For 10 crystals that contain hafnium, the birefringence, minimum direct gap, formation energy and shear modulus were calculated with PBEsol using VASP, and the results are given below.

| crystal | structure | birefringence, extraordinary less ordinary index | minimum direct gap (eV) | formation energy (eV/atom) | shear modulus (GPa) |
|---|---|---|---|---|---|
| HfTiS4 | I-4 | 0.14 | 2.01 | -1.123 | 8 |
| HfGaAu | half-Heusler | 0.00 | 0.86 | -0.533 | 56 |
| HfInAu | half-Heusler | 0.00 | 0.75 | -0.449 | 58 |
| HfAlAu | half-Heusler | 0.00 | 0.66 | -0.550 | 64 |
| HfPtGe | half-Heusler | 0.00 | 1.35 | -1.004 | 66 |
| HfZnGa2N4 | I-42m | 0.06 | 2.65 | -0.773 | 67 |
| Hf3N4 | Fd-3m | 0.00 | 0.96 | -1.793 | 96 |
| HfSi2SnO8 | I-4m2 | 0.04 | 2.87 | -2.762 | 100 |
| BaNaHfNbO6 | F-43m | 0.00 | 2.44 | -3.054 | 104 |
| HfO2 | P4_2/mnm | 0.13 | 3.89 | -3.632 | 107 |

The shear modulus ranges from 8 GPa for HfTiS4 to 107 GPa for HfO2. For most crystals in the table, a higher formation energy is accompanied by a lower shear modulus. One deviation is found for HfAlAu and HfTiS4. The formation energy is -0.550 eV/atom for HfAlAu and -1.123 eV/atom for HfTiS4, while the shear modulus is 64 GPa and 8 GPa, so the shear modulus of HfAlAu is higher despite its higher formation energy. The 3 crystals that contain oxygen have a mean shear modulus of 104 GPa, the remaining ones a mean of 59 GPa. For the series HfAlAu 64 GPa, HfGaAu 56 GPa, HfInAu 58 GPa, where only one element changes down its group, the shear modulus is not found to vary monotonically.